Computed c-axis phonon-limited resistivity at 300 K, longitudinal speed of sound, volume per atom and elastic constant C13 for crystals that contain antimony

For 14 crystals that contain antimony, the c-axis phonon-limited resistivity at 300 K, longitudinal speed of sound, volume per atom and elastic constant C13 were calculated with PBEsol using the unnamed code, and the results are given in the table.

```
crystal     structure  c-axis phonon-limited resistivity at 300 K (μΩ cm)  longitudinal speed of sound (km/s)  volume per atom (Å³)  C13 (GPa)
PtSb        NiAs type                                                20.6                               3.841                 20.61      103.7
Lu3Sb2S         P-3m1                                                55.9                               3.886                 24.06       59.7
PdSb        NiAs type                                                15.9                               4.239                 20.16       91.4
AgPdSnSb         P3m1                                                21.4                               3.754                 21.41       60.3
InAu2SnSb        P3m1                                                23.7                               2.828                 23.86       71.1
In2Cu2SnSb      P-4m2                                                 9.9                               3.485                 21.39       50.9
Zr2GaSb3        P-4m2                                               121.4                               5.014                 21.89       56.9
In2Ni2SnSb      P-4m2                                                19.1                               4.130                 19.62       62.5
InCuAuSb         P3m1                                                13.0                               3.694                 20.27       65.7
Zr2AlSb3        P-4m2                                               136.5                               5.180                 22.03       57.0
Y3Sb2S          P-3m1                                                56.7                               4.768                 25.72       56.9
Mo2SbAs         P-6m2                                                17.6                               5.744                 17.43      152.2
NiSb        NiAs type                                                10.5                               4.805                 16.82       90.7
InAuPdSb         P3m1                                                22.3                               3.719                 20.95       84.1
```

A broad positive relation between c-axis phonon-limited resistivity at 300 K and volume per atom is seen: the crystals with a higher c-axis phonon-limited resistivity at 300 K mostly show a larger volume per atom. One deviation is seen for In2Ni2SnSb compared with In2Cu2SnSb: the c-axis phonon-limited resistivity at 300 K is higher for In2Ni2SnSb (19.1 μΩ cm) than for In2Cu2SnSb (9.9 μΩ cm), whereas the volume per atom of In2Ni2SnSb (19.62 Å³) is smaller than that of In2Cu2SnSb (21.39 Å³). In the sequence NiSb 10.5 μΩ cm, PdSb 15.9 μΩ cm, PtSb 20.6 μΩ cm, only one element changes, moving down its group, and the c-axis phonon-limited resistivity at 300 K increases throughout. The c-axis phonon-limited resistivity at 300 K is highest for Zr2AlSb3 (136.5 μΩ cm) and lowest for In2Cu2SnSb (9.9 μΩ cm).